## Computed minimum optical phonon frequency and elastic constant C33 across crystals of space group P4/mmm

Below are 10 crystals of space group P4/mmm. For each, the table gives minimum optical phonon frequency and elastic constant C33, calculated with PET-OMAD-S in UPET 0.3.1.

| crystal | min. optical phonon at Γ (cm⁻¹) | C33 (GPa) |
|---|---|---|
| Cs2IBr | 20.9 | 25.2 |
| LuYMg6 | 38.0 | 41.5 |
| KLaSn2Se6 | -39.3 | 73.0 |
| Sr2ScNbO6 | -101.3 | 293.4 |
| YSc2AlN4 | -186.9 | 397.7 |
| ScBN2 | -720.3 | 414.0 |
| CoRuSi2 | 128.1 | 430.2 |
| WMo3 | 132.4 | 434.3 |
| MoTeO6 | -375.1 | 470.3 |
| HfNbC2 | 178.2 | 573.6 |

At the top of the range is HfNbC2, with the highest minimum optical phonon frequency: 178.2 cm⁻¹. At the bottom is ScBN2, with -720.3 cm⁻¹. In this table, elastic constant C33 and minimum optical phonon frequency show no clear relation. Look at the signs in this table. A negative frequency here stands for an imaginary one. Imaginary frequencies mean the structure is not stable in this form.